### Data brief on point defects in crystals that contain tin: maximum shift of a host atom, defect formation energy and outward shift of the neighbours

The table lists 10 point defects in crystals that contain tin with their maximum shift of a host atom, defect formation energy and outward shift of the neighbours. I calculated all values with MACE-MPA-0 in MACE.

\begin{tabular}{lrrrrr}
\hline
crystal & crystal structure & defect & max. shift of a host atom (Å) & defect formation energy (eV) & mean outward shift of neighbours (Å) \\
\hline
MnAuSn & half-Heusler & Sn vacancy, cell of 23 atoms & 0.066 & 1.75 & -0.066 \\
Mg2Sn3O8 & P6\_3mc & O vacancy (next to 3 Sn), cell of 25 atoms & 0.066 & 4.31 & -0.021 \\
SiGeSn2O8 & Pmmm & Ge-on-Sn antisite (site 1 of 2), cell of 24 atoms & 0.128 & 0.03 & -0.094 \\
Ge5Sn & P3m1 & Sn-on-Ge antisite (site 2 of 5), cell of 24 atoms & 0.152 & -0.01 & 0.117 \\
Si4Ge3Sn3 & R3m & Sn-on-Ge antisite (next to 1 Si and 3 Sn), cell of 30 atoms & 0.176 & 0.42 & 0.145 \\
SnSiO4 & Cmmm & Si-on-Sn antisite, +1.5\% biaxial strain in the (001) plane, cell of 24 atoms & 0.247 & -2.42 & -0.172 \\
Sr2HfSnO6 & I4/m & O vacancy (4-fold site), cell of 29 atoms & 0.363 & 4.90 & -0.040 \\
Si7Sn & R3 & Sn vacancy, cell of 31 atoms & 1.747 & 2.89 & -0.514 \\
Si3Sn & C2 & Sn vacancy, cell of 31 atoms & 1.921 & 2.11 & -0.733 \\
Si9Sn & Cm & Si vacancy (site 3 of 9), cell of 29 atoms & 2.164 & 1.42 & -0.577 \\
\hline
\end{tabular}

Crystals with a larger outward shift of the neighbours mostly have a smaller maximum shift of a host atom, though not in every case. I note an exception in the Sn-on-Ge antisite in Si4Ge3Sn3 and the Sn vacancy in MnAuSn. The outward shift of the neighbours is 0.145 Å for the Sn-on-Ge antisite in Si4Ge3Sn3 and −0.066 Å for the Sn vacancy in MnAuSn, and the maximum shift of a host atom is 0.176 Å and 0.066 Å, so the maximum shift of a host atom of the Sn-on-Ge antisite in Si4Ge3Sn3 is larger.

Neutral defects only. The energies assume atoms are exchanged with the pure elements.